**Computed lattice parameter c and mean nearest-neighbour distance for crystals of space group P-4m2 that contain fluorine**

For 6 crystals of space group P-4m2 that contain fluorine, the lattice parameter c and mean nearest-neighbour distance were calculated with PBEsol, using the unnamed plane-wave code. The results are given in the following table.

```
crystal,c (Å),mean nearest-neighbour distance (Å)
V3C2F,8.00,2.08
Fe3C2F,7.81,1.98
Ba2CdSe2F2,9.41,2.64
Ca2CdSe2F2,9.09,2.46
Ti3C2F,8.01,2.17
Sr2CdSe2F2,9.23,2.54
```

The order of the crystals by lattice parameter c matched their order by mean nearest-neighbour distance in every position. Of the crystals in the table, Ba2CdSe2F2 had the largest mean nearest-neighbour distance, at 2.64 Å, and Fe3C2F the smallest, at 1.98 Å. For the series Ca2CdSe2F2 2.46 Å, Sr2CdSe2F2 2.54 Å, Ba2CdSe2F2 2.64 Å, which differed only in one element taken from successive periods of the same group, the mean nearest-neighbour distance increased each time.